**Crystals of space group Pm-3m that contain fluorine: transverse speed of sound, Poisson's ratio and mean nearest-neighbour distance**

The table lists transverse speed of sound, Poisson's ratio and mean nearest-neighbour distance for 6 crystals of space group Pm-3m that contain fluorine. All values were calculated at the PET-OMAD-S level with UPET.

```
crystal  transverse speed of sound (km/s)  Poisson's ratio  mean nearest-neighbour distance (Å)
Rb4ClF3                              1.89           0.2803                               2.9787
Cs4ClF3                              1.51           0.3124                               3.1469
K4ClF3                               2.49           0.2507                               2.8280
Ba3SrF8                              2.22           0.3196                               2.5704
SrCa3F8                              3.39           0.2873                               2.3723
Ba3CdF8                              1.98           0.3677                               2.4798
```

The largest value of mean nearest-neighbour distance belongs to Cs4ClF3 (3.1469 Å), the smallest to SrCa3F8 (2.3723 Å). The data show a general tendency for mean nearest-neighbour distance to fall as transverse speed of sound rises.

One exception: transverse speed of sound is 2.49 km/s for K4ClF3 and 1.98 km/s for Ba3CdF8, while mean nearest-neighbour distance is 2.8280 Å for K4ClF3 and 2.4798 Å for Ba3CdF8, so the mean nearest-neighbour distance of K4ClF3 is larger despite its higher transverse speed of sound. Series with one element changing down a group: K4ClF3 2.8280 Å, Rb4ClF3 2.9787 Å, Cs4ClF3 3.1469 Å. Mean nearest-neighbour distance rises monotonically.